Table of band gap and surface energy for films with (110) faces that contain tellurium

Each row is one of 10 films with (110) faces that contain tellurium. The columns give the band gap and surface energy. These are calculated values (PBE, GPAW).

```
crystal,crystal structure,film,band gap (eV),surface energy (J/m²)
SnPb3Te3Se(110),P4/mmm,6.4 Å,0.9,0.1
TiSnTe4(110),Imma,8.5 Å,0.0,0.2
HgTe(110),zinc blende,14.1 Å,0.3,0.2
CdTe(110),zinc blende,14.0 Å,1.2,0.2
Na2Te(110),antifluorite,10.4 Å,2.1,0.3
MnCrTe2(110),P4/mmm,11.5 Å,0.0,0.3
InCuTe2(110),I-42d,8.9 Å,0.7,0.3
GaCuTe2(110),I-42d,8.6 Å,0.9,0.3
ZrGeTe4(110),Cmc2_1,3.8 Å,1.2,0.3
SnTe(110),rock salt,6.8 Å,0.0,0.4
```

We find no clear link between band gap and surface energy in this data.